# Computed formation energy and density of crystals that contain selenium

Below are calculated formation energy and density for 13 crystals that contain selenium. The calculations used PBEsol and ran in VASP 6.6.1. The mean atomic mass is simply worked out from the chemical formula, not from the calculations.

```
crystal       structure  formation energy (eV/atom)  mean atomic mass (u)  density (g/cm³)
MgCdSeS      I2_12_12_1                       −0.95                 61.94            4.064
Mg4TeSe2S            Pm                       −1.15                 51.85            3.218
Sn4Se3S5             Cm                       −0.39                 72.67            4.951
Mg4TeSe2S          P3m1                       −1.14                 51.85            3.210
Cd3HgTe2Se2        P3m1                       −0.38                118.87            6.302
GaIn2Se3          P-3m1                       −0.42                 89.38            6.408
MgZnSe2            P3m1                       −0.92                 61.91            4.238
SnSe2              I4/m                       −0.24                 92.22            4.973
MgBeCd2Se4         Pmm2                       −0.74                 71.75            4.867
Cd6Te5Se           P3m1                       −0.40                115.95            5.804
Cu2P2Se7           C2/m                        0.10                 67.44            4.878
CdGePbSe4           I-4                       −0.33                101.16            5.544
Cd6TeSe2S3           Cm                       −0.54                 88.02            5.342
```

- GaIn2Se3 has the highest density in the table, at 6.408 g/cm³. Mg4TeSe2S (P3m1) has the lowest, at 3.210 g/cm³.
- The density and the mean atomic mass tend to rise together. Where the density is higher, the mean atomic mass is usually higher too.
- Not every crystal fits. GaIn2Se3 has a higher density than Cd6Te5Se, 6.408 g/cm³ against 5.804 g/cm³. Yet its mean atomic mass is lower, 89.38 u against 115.95 u.
- The atoms of Cd6Te5Se are heavier than those of GaIn2Se3. Yet Cd6Te5Se is the less dense of the two. The reason is space. Each atom of Cd6Te5Se takes up 33.2 Å³, against 23.2 Å³ in GaIn2Se3.